**Crystals of 5 elements compared by minimum direct gaps**

For 6 crystals of 5 elements, the table gives the minimum direct gaps that RPBE calculations in SIESTA yield. A relaxation with PBE precedes these calculations and supplies the structures. Unlike the other columns, the mean atomic mass comes from the formula alone, not from the calculations.

| crystal | mean atomic mass (u) | minimum direct gap (eV) |
|---|---|---|
| Mg2ZnCd4HgTe8 (Imm2) | 111.6 | 0.961 |
| Mg3Cd3Te2SeS3 (P31m) | 70.0 | 1.273 |
| YAl2Ga4InN8 (Cm) | 40.5 | 1.985 |
| BaTiSnPbO6 (P4_2/mmc) | 60.7 | 2.660 |
| NaLiTaNbO6 (R3) | 40.0 | 3.177 |
| MgZnSiGeO6 (R3) | 28.6 | 3.600 |

The smallest minimum direct gap belongs to Mg2ZnCd4HgTe8 (0.961 eV), the largest minimum direct gap to MgZnSiGeO6 (3.600 eV). When we move to crystals whose minimum direct gap is larger, the mean atomic mass mostly becomes lower.

The tendency does not hold for BaTiSnPbO6 and YAl2Ga4InN8. Although BaTiSnPbO6 has a larger minimum direct gap (2.660 eV against 1.985 eV), its mean atomic mass is higher than that of YAl2Ga4InN8 (60.7 u against 40.5 u). Splitting the table, we find a mean minimum direct gap of 3.146 eV for the 3 crystals that contain oxygen and of 1.406 eV for all others.